### Crystals that contain oxygen, density and effective electron mass

The table below lists 9 crystals that contain oxygen with their density and effective electron mass. All values were calculated with r2SCAN in the unnamed plane-wave code. Keep in mind that calculations like these don't show whether all of these crystals can actually be made. Some of them exist only on paper.

```
crystal,density (g/cm³),electron mass (mₑ)
K4ZrCO6 (Imm2),2.779,0.6
ScZnAlO4 (R3m),4.430,0.4
MoTeO6 (P4cc),5.073,0.4
Ba2CaZr3O9 (P-3m1),5.572,0.5
AlSbO3 (cubic perovskite),6.322,0.2
ScAlGaBiO6 (R3),6.830,0.7
La2AlInO6 (R-3),6.876,1.0
Y2Au2SO3 (Pm),7.418,0.7
LiAu7O4 (C2/m),11.885,1.5
```

The highest density in the table belongs to LiAu7O4, with 11.885 g/cm³, and the lowest to K4ZrCO6, with 2.779 g/cm³. On the whole, a larger effective electron mass tends to come with a higher density. An exception: K4ZrCO6 has an effective electron mass of 0.6 mₑ and AlSbO3 one of 0.2 mₑ, so the effective electron mass of K4ZrCO6 is larger. Even so, the density of K4ZrCO6 (2.779 g/cm³) is lower than that of AlSbO3 (6.322 g/cm³).